**Net spin moment per atom and lattice parameter a across a set of crystals of the Cu3Au type**

Here are 16 crystals of the Cu3Au type with their net spin moment per atom and lattice parameter a. Every value comes from an r2SCAN calculation in the unnamed plane-wave code.

```json
[
  {"crystal": "Fe3As", "net moment per atom (μB)": 2.14, "a (Å)": 3.71},
  {"crystal": "MnPd3", "net moment per atom (μB)": 1.24, "a (Å)": 3.90},
  {"crystal": "FeCo3", "net moment per atom (μB)": 2.04, "a (Å)": 3.54},
  {"crystal": "MnPt3", "net moment per atom (μB)": 1.16, "a (Å)": 3.91},
  {"crystal": "CoCu3", "net moment per atom (μB)": 0.43, "a (Å)": 3.59},
  {"crystal": "GdIr3", "net moment per atom (μB)": 1.72, "a (Å)": 4.05},
  {"crystal": "CoNi3", "net moment per atom (μB)": 1.03, "a (Å)": 3.49},
  {"crystal": "GaFe3", "net moment per atom (μB)": 1.82, "a (Å)": 3.64},
  {"crystal": "Co3Pt", "net moment per atom (μB)": 1.58, "a (Å)": 3.65},
  {"crystal": "FePt3", "net moment per atom (μB)": 1.21, "a (Å)": 3.89},
  {"crystal": "MnNi3", "net moment per atom (μB)": 1.39, "a (Å)": 3.55},
  {"crystal": "NdGa3", "net moment per atom (μB)": 0.00, "a (Å)": 4.33},
  {"crystal": "TmMg3", "net moment per atom (μB)": 0.39, "a (Å)": 4.69},
  {"crystal": "FeCu3", "net moment per atom (μB)": 0.76, "a (Å)": 3.62},
  {"crystal": "Nd3Tl", "net moment per atom (μB)": 2.90, "a (Å)": 4.97},
  {"crystal": "GaNi3", "net moment per atom (μB)": 0.24, "a (Å)": 3.54}
]
```

- Nd3Tl has the largest net spin moment per atom in the table, 2.90 μB, while NdGa3 has the smallest, 0.00 μB.
- Knowing the lattice parameter a here tells you little about the net spin moment per atom.
- The 3 crystals that contain gallium have a mean net spin moment per atom of 0.69 μB. For the others it is 1.38 μB.